Using VASP 6.6.1 with PBEsol, we calculated the mean nearest-neighbour distances of 10 crystals that contain strontium, and the results are collected in the table. Values of mean atomic mass follow from the formula alone.

| crystal | structure | mean atomic mass (u) | mean nearest-neighbour distance (Å) |
|---|---|---|---|
| Sr3HfTiSnO9 | Amm2 | 50 | 2.121 |
| SrY | Cmmm | 88 | 3.633 |
| Sr2HfNbO6 | P4/mmm | 54 | 2.190 |
| SrCa | Pmmn | 64 | 3.924 |
| SrLi2PbH6 | P4/mmm | 31 | 2.016 |
| Sr2Ti2Sb2OF2 | I4/mmm | 63 | 2.407 |
| Sr2PrSbO6 | Fm-3m | 53 | 2.219 |
| SrHfTiSnO6 | F-43m | 53 | 2.132 |
| SrCaTiPbO6 | I-4 | 48 | 2.081 |
| BaSr3Mg2P3Cl3 | Cm | 54 | 2.663 |

Sorting by mean nearest-neighbour distance shows a tendency: the larger the mean nearest-neighbour distance, the higher the mean atomic mass, with some departures. Consider SrCa and SrY. Although the mean nearest-neighbour distance of SrCa is larger (3.924 Å against 3.633 Å), its mean atomic mass is lower: 64 u against 88 u.